### Computed values for point defects in crystals that contain silicon: maximum shift of a host atom and gap between filled and empty levels

The table lists the maximum shift of a host atom and gap between filled and empty levels of 14 point defects in crystals that contain silicon. The values were calculated with PBE in VASP 6.6.1.

\begin{tabular}{lrrrr}
\hline
crystal & crystal structure & defect & max. shift of a host atom (Å) & gap between filled and empty levels (eV) \\
\hline
Hf4Si2GeSnO16 & P-4m2 & Hf vacancy (site 1 of 3), cell of 23 atoms & 1.414 & 0.0 \\
Si4Ge7Sn3 & I-4m2 & Ge vacancy (site 1 of 4), cell of 27 atoms & 1.168 & 0.0 \\
Si2GeSnO8 & C2 & O vacancy (site 2 of 4), cell of 23 atoms & 0.483 & 3.4 \\
Si5Ge6Sn & Pm & Ge vacancy (site 1 of 6), cell of 23 atoms & 0.418 & 0.0 \\
Mg2SiSnN4 & I-4 & Mg-on-Si antisite, cell of 40 atoms & 0.273 & 0.0 \\
SiC7 & P-42m & C vacancy (site 2 of 3), −1\% biaxial strain in the (001) plane, cell of 31 atoms & 0.248 & 0.7 \\
SiGe4Sn & C2 & Li interstitial, cell of 25 atoms & 0.199 & 0.0 \\
Y2SiGeO7 & Cm & O vacancy (site 5 of 5), cell of 32 atoms & 0.182 & 2.7 \\
SiGeSnN4 & P2\_1/m & Ge-on-Sn antisite, cell of 28 atoms & 0.162 & 1.5 \\
SiGe2Sn3N8 & Imm2 & Sn-on-Ge antisite, cell of 28 atoms & 0.129 & 0.8 \\
SiGeSn2 & R3m & Sn-on-Ge antisite, cell of 28 atoms & 0.129 & 0.0 \\
ZrPtSi & Pnma & Zr vacancy, cell of 23 atoms & 0.125 & 0.0 \\
WSi2 & P6\_222 & W vacancy, cell of 26 atoms & 0.123 & 0.0 \\
Mg4SiGe & R-3m & Ge-on-Mg antisite (next to 3 Ge and 1 Si), +1.6\% biaxial strain in the (0001) plane, cell of 24 atoms & 0.038 & 0.0 \\
\hline
\end{tabular}

The gap between filled and empty levels does not follow the maximum shift of a host atom in any clear way here. Of the crystals in the table, the Hf vacancy in Hf4Si2GeSnO16 has the largest maximum shift of a host atom, at 1.414 Å. The Ge-on-Mg antisite in Mg4SiGe has the smallest, at 0.038 Å.